**Table of elastic constant C33 and mean nearest-neighbour distance for crystals of space group R-3m that contain bromine**

Calculated values of elastic constant C33 and mean nearest-neighbour distance are given below for 11 crystals of space group R-3m that contain bromine. All were obtained with PET-OMat-S in UPET 0.3.1.

| crystal | C33 (GPa) | mean nearest-neighbour distance (Å) |
|---|---|---|
| Cu2SbBr | 101.6 | 2.71 |
| Li5BrCl4 | 61.6 | 2.60 |
| Fe2SbBr | 60.9 | 2.64 |
| Ca2PBr | 53.5 | 2.93 |
| Mg2SbBr | 52.8 | 2.93 |
| Cd2SbBr | 51.3 | 3.02 |
| Ca10As5Br4Cl | 47.1 | 2.98 |
| Sr10As5Br4Cl | 34.9 | 3.15 |
| NaHgBr2 | 30.0 | 3.07 |
| Cs4PBr | 10.5 | 3.56 |
| Cs4NbBiBr12 | 6.5 | 2.94 |

For Cu2SbBr, an elastic constant C33 of 101.6 GPa is obtained, the highest in the table. The lowest, 6.5 GPa, is obtained for Cs4NbBiBr12. On the whole, the mean nearest-neighbour distance is smaller where the elastic constant C33 is higher, although the tendency is not strict. The tendency does not hold for Sr10As5Br4Cl compared with Cs4NbBiBr12. With elastic constant C33 values of 34.9 GPa and 6.5 GPa, their mean nearest-neighbour distances are 3.15 Å and 2.94 Å, so the mean nearest-neighbour distance of Sr10As5Br4Cl is larger. If the table is divided, the 4 crystals that contain antimony give a mean elastic constant C33 of 66.6 GPa, and the others give 34.9 GPa.